The table lists the volume per atom and effective electron mass of 9 crystals that contain germanium, calculated with r2SCAN in VASP 6.6.1.

```
crystal            volume per atom (Å³)  electron mass (mₑ)
K2GeBr6 (Fm-3m)                    31.3                0.33
SiGe (P-3m1)                       21.3                0.22
SiGeO4 (P-6m2)                     18.8                0.54
Be2SiGeAs2P2 (P1)                  18.2                0.31
Hf3Ge3N8 (Pm)                      14.3                0.30
Ga2Ge2O7 (C2/c)                    12.1                0.31
Si4GePbN8 (Pm)                     11.7                0.56
SiGeSn2O8 (Pmmm)                   10.4                0.25
SiGeO4 (I-4m2)                      9.5                0.41
```

In this set, SiGeO4 (I-4m2) has the smallest volume per atom, 9.5 Å³, and K2GeBr6 the largest, 31.3 Å³. No clear link between the effective electron mass and the volume per atom is apparent in these data. Of the crystals in the table, 4 contain oxygen. Their mean volume per atom is 12.7 Å³, while the others average 19.4 Å³.